### Numerical results for crystals that contain chlorine: longitudinal speed of sound, maximum zone-centre phonon frequency without LO shift, transverse speed of sound and shear modulus

The following table holds the longitudinal speed of sound, maximum zone-centre phonon frequency without LO shift, transverse speed of sound and shear modulus of 6 crystals that contain chlorine. The values come from calculations in UPET 0.3.1 with PET-MAD-S 1.6+D3(BJ).

```
crystal      structure  longitudinal speed of sound (km/s)  max. phonon at Γ, no LO shift (cm⁻¹)  transverse speed of sound (km/s)  shear modulus (GPa)
Li5Br2Cl3         R-3m                               4.784                                393.87                               2.8                   23
LiAsCl6            R-3                               3.795                                323.55                               2.2                   14
K2Ca2BrCl5        Cmmm                               3.949                                300.76                               1.8                    7
Rb2Ca2BrCl5       Cmmm                               4.062                                298.77                               2.2                   14
Ba3CaCl8         Pm-3m                               4.004                                211.30                               1.9                   12
Ag4I3Cl          Pm-3m                               2.952                                128.51                               1.4                   12
```

Crystals with a higher maximum zone-centre phonon frequency without LO shift tend to have a higher transverse speed of sound. The tendency does not hold for K2Ca2BrCl5 compared with Rb2Ca2BrCl5. Although the maximum zone-centre phonon frequency without LO shift of K2Ca2BrCl5 is higher, at 300.76 cm⁻¹ against 298.77 cm⁻¹, its transverse speed of sound of 1.8 km/s is lower than the 2.2 km/s of Rb2Ca2BrCl5. For the 3 crystals that contain bromine, the mean maximum zone-centre phonon frequency without LO shift is 331.13 cm⁻¹. The remaining entries average 221.12 cm⁻¹. The maximum zone-centre phonon frequency without LO shift is highest for Li5Br2Cl3, at 393.87 cm⁻¹, and lowest for Ag4I3Cl, at 128.51 cm⁻¹.